Calculated elastic constant C12, elastic constant C11 and formation energy of crystals that contain silver

All of the numbers in the following table come from calculations with SevenNet-l3i5, run in SevenNet. They give the elastic constant C12, elastic constant C11 and formation energy of 14 crystals that contain silver.

\begin{tabular}{lrrrr}
\hline
crystal & structure & C12 (GPa) & C11 (GPa) & formation energy (eV/atom) \\
\hline
Ag3Bi2SbSe6 & P-3m1 & 48 & 83 & -0.241 \\
MgZnAgSi & F-43m & 77 & 54 & 0.086 \\
In3AgP2Te2 & P-4m2 & 24 & 71 & -0.249 \\
TiAgS2 & R3m & 43 & 107 & -0.853 \\
NbAgRu2 & Heusler & 198 & 251 & 0.101 \\
Co4Cu3Ag & I4/mmm & 177 & 207 & 0.241 \\
AlCoAgPt & P4mm & 153 & 237 & -0.146 \\
Th2Ag & I4/mcm & 75 & 87 & -0.070 \\
Co3Ni2Ag & P-3m1 & 160 & 344 & 0.126 \\
CaAg2P2 & I4/mmm & 41 & 100 & -0.423 \\
AgSbTeSe & P3m1 & 45 & 64 & -0.109 \\
Al4CoAg & R-3m & 89 & 142 & -0.288 \\
TiAg3 & P6\_3/mmc & 95 & 133 & 0.097 \\
InAgTeS & R3m & 47 & 72 & -0.249 \\
\hline
\end{tabular}

Of all the crystals listed, Co4Cu3Ag has the highest formation energy (0.241 eV/atom) and TiAgS2 the lowest (-0.853 eV/atom). There is a clear trend between the formation energy and the elastic constant C12. On the whole, the crystals with a higher formation energy also show a higher elastic constant C12. Not every pair follows the trend, however. AgSbTeSe has a higher formation energy than Al4CoAg, with -0.109 eV/atom compared with -0.288 eV/atom, but its elastic constant C12 of 45 GPa is lower than the 89 GPa of Al4CoAg.